**Point defects in crystals that contain magnesium and their change in volume per atom and distance to the site's neighbours**

The table below lists the change in volume per atom and distance to the site's neighbours of 10 point defects in crystals that contain magnesium, calculated with CHGNet 0.3.0 in the chgnet package.

```
crystal,crystal structure,defect,change in volume (%),mean distance to neighbours (Å)
BaMg2Bi2,P-3m1,"25% In, +1.5% biaxial strain in the (0001) plane",1.0,3.059
MgCd2S3,I-4m2,"Sb-doped, cell of 30 atoms",2.2,2.809
Mg3Zn5Te8,Pmm2,"Ag-doped, cell of 32 atoms",0.7,2.795
Mg2AsCl,P3m1,"11.1% Se, −1.2% biaxial strain in the (0001) plane",0.6,2.567
MgCu2,R-3m,"6.25% Fe, −1.5% biaxial strain in the (111) plane",0.0,2.485
MgO,rock salt,6.25% Nb,2.1,2.250
Mg4ZnO5,C2/m,8.33% Li,-0.6,2.176
MgCdSn2O6,R3,"Sb-doped, cell of 40 atoms",0.4,2.042
Mg2CdO3,I-4m2,10% Cu,-0.1,2.032
MgZnO2,P3m1,4.17% N,0.2,1.995
```

There is a clear tendency in the table. Crystals whose distance to the site's neighbours is larger usually have a change in volume per atom that is larger. One pair that goes against it is Mg4ZnO5 with 8.33% Li (distance to the site's neighbours 2.176 Å, change in volume per atom -0.6 %) and MgZnO2 with 4.17% N (distance to the site's neighbours 1.995 Å, change in volume per atom 0.2 %). Mg4ZnO5 with 8.33% Li has the larger distance to the site's neighbours, yet its change in volume per atom is smaller. Averaged over the 5 crystals that contain oxygen, the distance to the site's neighbours is 2.099 Å. The remaining crystals average 2.743 Å. Start with the extremes: the distance to the site's neighbours is largest for BaMg2Bi2 with 25% In, at 3.059 Å, and smallest for MgZnO2 with 4.17% N, at 1.995 Å. For Sb-doped MgCd2S3 the distance to the site's neighbours is 2.809 Å and the change in volume per atom 2.2 %. For Ag-doped Mg3Zn5Te8 these are 2.795 Å and 0.7 %: nearly the same distance to the site's neighbours, clearly different change in volume per atom.